## Crystals of space group C2/m and their computed band gap, mean nearest-neighbour distance and effective hole mass

Here we gather the calculated band gap, mean nearest-neighbour distance and effective hole mass of 10 crystals of space group C2/m. Every value was obtained with AM05 using SIESTA.

```
crystal     band gap (eV)  mean nearest-neighbour distance (Å)  hole mass (mₑ)
Li3Hg2SbO6            0.7                               2.1208             1.3
SrCaMg4Sb4            1.0                               2.9493             0.2
TiO2                  2.8                               1.8533             3.7
AgSbO2                1.5                               2.0853             1.4
Mg4Te2SeS             0.5                               2.7651             0.3
Al2O3                 4.4                               1.7986             3.8
BaBi2Cl8              2.4                               2.8890             1.2
AgBiO2                1.0                               2.0975             1.4
TlBiTeSe              0.3                               3.0896             0.1
HfWO5                 1.8                               1.8872             2.2
```

- As a tendency, the crystals whose mean nearest-neighbour distance is larger show a smaller effective hole mass, even if a few do not fit.
- BaBi2Cl8 and Mg4Te2SeS run against this tendency. BaBi2Cl8 has the larger mean nearest-neighbour distance (2.8890 Å against 2.7651 Å), while its effective hole mass of 1.2 mₑ is larger than the 0.3 mₑ of Mg4Te2SeS.
- Of all the crystals in the table, TlBiTeSe has the largest mean nearest-neighbour distance, at 3.0896 Å, whereas Al2O3 has the smallest mean nearest-neighbour distance, at 1.7986 Å.
- A close similarity in mean nearest-neighbour distance does not guarantee one in effective hole mass. TiO2 (1.8533 Å) and HfWO5 (1.8872 Å) are a case in point, with an effective hole mass of 3.7 mₑ and 2.2 mₑ.